Table of ionisation energy and minimum direct gap for films with (11-20) faces that contain nitrogen

The table below gives ionisation energy and minimum direct gap for 6 films with (11-20) faces that contain nitrogen, all calculated with PBEsol using VASP.

```
crystal             crystal structure                    film  ionisation energy (eV)  minimum direct gap (eV)
Li2SnN2(11-20)                  P-3m1                   6.5 Å                   4.406                     0.93
Al5Ga3B2N10(11-20)                  –   8 Å, B at the surface                   5.342                     2.21
ScGaN2(11-20)                     R3m                   5.0 Å                   4.313                     1.38
Ga2AsN(11-20)                    P3m1                   9.0 Å                   4.704                     0.24
Al3Ga2B5N10(11-20)                  –  7 Å, Ga at the surface                   5.210                     2.06
GaInN2(11-20)                       –  7 Å, Ga at the surface                   5.726                     0.89
```

I see no clear relation between minimum direct gap and ionisation energy in this table. The highest ionisation energy in the table belongs to GaInN2(11-20) (5.726 eV), the lowest to ScGaN2(11-20) (4.313 eV).